Listed below are the elastic constant C33, longitudinal speed of sound, Young's modulus and transverse speed of sound of 11 crystals of space group R3. The numbers come from calculations with SevenNet-l3i5 as the method and SevenNet 0.13.0 as the code.

```
crystal      C33 (GPa)  longitudinal speed of sound (km/s)  Young's modulus (GPa)  transverse speed of sound (km/s)
PbSb2O6          34.67                               2.994                   45.8                              1.64
SnSb2O6         120.84                               3.308                   40.0                              1.67
ScAlGaInSe6      94.91                               4.039                   47.7                              1.85
Os4Si3Ge        267.32                               4.209                  158.2                              2.08
GeSb2O6         202.74                               4.323                   76.3                              2.32
BaHfFe2O6       157.55                               5.046                  123.3                              2.64
Mg3Al2S6         67.93                               5.545                   47.8                              3.02
KNaTaNbO6       214.45                               5.665                   81.9                              2.31
ScAlGaInS6      130.90                               5.718                   77.3                              2.78
YScAlBiO6       172.93                               6.042                  154.8                              3.11
Sc3AlO6         249.75                               8.651                  217.0                              4.66
```

As a rule, where the elastic constant C33 is higher, the Young's modulus is higher too. Compare SnSb2O6 with Mg3Al2S6: although SnSb2O6 has the higher elastic constant C33, 120.84 GPa as opposed to 67.93 GPa, its Young's modulus (40.0 GPa) is lower than that of Mg3Al2S6 (47.8 GPa). If only the 3 crystals that contain antimony are taken, the mean Young's modulus is 54.0 GPa. For the crystals that remain it is 113.5 GPa. In the Young's modulus column, the top value is found for Sc3AlO6 and the bottom value for SnSb2O6, 217.0 GPa and 40.0 GPa respectively.